**Maximum shift of a host atom and density of states near the Fermi level of point defects in crystals that contain tin, computed values**

The maximum shift of a host atom and density of states near the Fermi level of the 13 point defects in crystals that contain tin in the following table are calculated values, obtained with r2SCAN as implemented in the unnamed plane-wave code.

```
crystal     crystal structure                                                defect  max. shift of a host atom (Å)  DOS within 0.4 eV of the Fermi level (states/eV per atom)
Nb4Sn3                 I4/mmm           Nb vacancy (10-fold site), cell of 34 atoms                            0.2                                                       0.55
Si2Ge3Sn                 P3m1                      O interstitial, cell of 25 atoms                            0.4                                                       0.04
SiSn                     Ama2  Sn vacancy (next to 2 Si and 2 Sn), cell of 47 atoms                            1.3                                                       0.36
AlCu3Ag3Sn                 Pm                          Sn vacancy, cell of 31 atoms                            0.5                                                       0.29
Si3Ge3Sn2                  Pm                     Si interstitial, cell of 33 atoms                            0.8                                                       0.08
Pd5GeSn                P4/mmm                          Sn vacancy, cell of 27 atoms                            0.1                                                       0.36
Mg3Sn                P6_3/mmc                   Sn-on-Mg antisite, cell of 24 atoms                            0.2                                                       0.37
Si4Sn3C3                  R3m     C-on-Si antisite (next to 4 Si), cell of 30 atoms                            0.3                                                       0.21
PtSn4                    Ccce                          Sn vacancy, cell of 29 atoms                            0.2                                                       0.36
Si3GeSnC3                 R3m            Si vacancy (site 3 of 3), cell of 31 atoms                            0.4                                                       0.14
Ge4Sn                    C2/m     Sn-on-Ge antisite (site 2 of 4), cell of 30 atoms                            0.1                                                       0.03
Si5Ge2SnC4               P3m1     Si-on-Ge antisite (3-fold site), cell of 48 atoms                            0.0                                                       0.11
GeSn2Te4                 C2/m            Te vacancy (5-fold site), cell of 34 atoms                            0.2                                                       0.37
```

The maximum shift of a host atom ranges from 0.0 Å for the Si-on-Ge antisite in Si5Ge2SnC4 up to 1.3 Å for the Sn vacancy in SiSn. No evident connection between the density of states near the Fermi level and the maximum shift of a host atom emerges from these data. For the 6 crystals that contain silicon, the mean maximum shift of a host atom comes to 0.5 Å, and for the others to 0.2 Å.